### Data memo: electron affinity, band gap and ionisation energy of sheets that contain selenium

Calculations with LDA in GPAW gave the electron affinity, band gap and ionisation energy shown below for 11 sheets that contain selenium. Before these calculations, all structures had been relaxed with PBE+D3(BJ).

<table>
<tr><th>crystal</th><th>form</th><th>electron affinity (eV)</th><th>band gap (eV)</th><th>ionisation energy (eV)</th></tr>
<tr><td>HfSn2Se6</td><td>2 layers</td><td>5.863</td><td>0.150</td><td>6.0</td></tr>
<tr><td>Zr2Se3S</td><td>2 layers</td><td>5.646</td><td>0.164</td><td>5.8</td></tr>
<tr><td>SnSe2</td><td>3 layers</td><td>5.591</td><td>0.525</td><td>6.1</td></tr>
<tr><td>ZrHf2Se3S3</td><td>2 layers</td><td>5.537</td><td>0.405</td><td>5.9</td></tr>
<tr><td>Zr2HfSe6</td><td>2 layers</td><td>5.465</td><td>0.222</td><td>5.7</td></tr>
<tr><td>In3Se2S</td><td>2 layers</td><td>4.785</td><td>1.017</td><td>5.8</td></tr>
<tr><td>SbAsTe2Se</td><td>3 layers</td><td>4.580</td><td>0.399</td><td>5.0</td></tr>
<tr><td>InSe</td><td>4 layers</td><td>4.546</td><td>1.105</td><td>5.7</td></tr>
<tr><td>GaSe</td><td>parallel, Se over Se</td><td>4.090</td><td>1.487</td><td>5.6</td></tr>
<tr><td>WMoSe4</td><td>single layer</td><td>3.974</td><td>1.497</td><td>5.5</td></tr>
<tr><td>P2Se3</td><td>single layer</td><td>3.498</td><td>1.857</td><td>5.4</td></tr>
</table>

As a rule, the electron affinity is larger for the crystals whose ionisation energy is higher. GaSe departs from the tendency relative to SbAsTe2Se: a higher ionisation energy (5.6 eV against 5.0 eV) with a smaller electron affinity (4.090 eV against 4.580 eV).